The table below lists the volume per atom, Poisson's ratio and Debye temperature of 15 crystals that contain tantalum. All values were calculated with PBEsol in the unnamed code.

| crystal | volume per atom (Å³) | Poisson's ratio | elastic Debye temperature (K) |
|---|---|---|---|
| TaNb (P4/mmm) | 17.59 | 0.38 | 251.1 |
| Ta8Pt (I4/mmm) | 17.27 | 0.34 | 279.8 |
| Hf6Ta2Si2GeC (C2) | 16.72 | 0.22 | 384.6 |
| Ta2SiGe (Cmmm) | 15.91 | 0.30 | 345.7 |
| TaNbP2 (Imm2) | 15.51 | 0.26 | 484.5 |
| TaAl6W (Cmmm) | 15.21 | 0.23 | 491.4 |
| Ta6CN2 (P312) | 13.23 | 0.27 | 448.2 |
| Ti3TaAl2N2 (P3m1) | 13.08 | 0.22 | 610.2 |
| TaWMo2N2 (P4mm) | 11.94 | 0.29 | 510.4 |
| LuYTa2O8 (C2) | 11.89 | 0.30 | 432.9 |
| TaWSi2C4 (P3m1) | 11.80 | 0.32 | 482.2 |
| TaNb2N3 (R32) | 10.65 | 0.22 | 707.7 |
| Ta4NbN5 (P-6m2) | 10.64 | 0.21 | 640.3 |
| Ta2WMoN4 (Amm2) | 10.30 | 0.27 | 584.4 |
| Mg2TaO3 (P-3m1) | 9.67 | 0.26 | 598.6 |

When the crystals are compared, those with a larger volume per atom usually show a lower Debye temperature, though there may be exceptions. TaAl6W departs from this tendency: its volume per atom is larger than that of LuYTa2O8 (15.21 Å³ against 11.89 Å³), yet its Debye temperature is higher (491.4 K against 432.9 K). The volume per atom ranges from 9.67 Å³ for Mg2TaO3 up to 17.59 Å³ for TaNb. A mean volume per atom of 11.64 Å³ is found for the 6 crystals that contain nitrogen, while the other crystals have a mean of 14.62 Å³.